Below you will find 11 point defects in crystals that contain calcium, each with its outward shift of the neighbours and defect formation energy. These numbers were calculated, not measured: the method is r2SCAN, and the program is VASP.

| crystal | crystal structure | defect | mean outward shift of neighbours (Å) | defect formation energy (eV) |
|---|---|---|---|---|
| CaPb3 | Cu3Au type | Ca vacancy, cell of 31 atoms | -0.1 | 2.03 |
| KCaCO3F | P-6m2 | Ca vacancy, cell of 27 atoms | 0.1 | 11.06 |
| CaCuP | P6_3/mmc | Ca vacancy, cell of 23 atoms | 0.0 | 3.66 |
| CaPd2P2 | I4/mmm | P vacancy, cell of 24 atoms | 0.1 | 1.81 |
| Sr3CaSi8 | R32 | Si vacancy (site 2 of 2), cell of 23 atoms | 0.0 | 1.05 |
| CaZn2P2 | P-3m1 | Ca-on-Zn antisite, cell of 30 atoms | 0.2 | -0.23 |
| Ca4Sb2O | I4/mmm | O vacancy, cell of 34 atoms | 0.1 | 6.72 |
| SrCa3 | Cu3Au type | Sr vacancy, cell of 31 atoms | 0.0 | 1.39 |
| Ca2BrN | R-3m | N vacancy, cell of 27 atoms | 0.2 | 4.29 |
| CaPd2As2 | I4/mmm | As-on-Ca antisite, cell of 25 atoms | 0.0 | 3.94 |
| CaRh2 | cubic Laves | Rh vacancy, cell of 23 atoms | 0.0 | 0.77 |

Of all the crystals in the table, the Ca vacancy in KCaCO3F has the highest defect formation energy, 11.06 eV, and the Ca-on-Zn antisite in CaZn2P2 has the lowest, -0.23 eV. In this table, the outward shift of the neighbours and the defect formation energy are not related in any clear way. All defects here are neutral, and their energies are for atoms exchanged with the pure elements.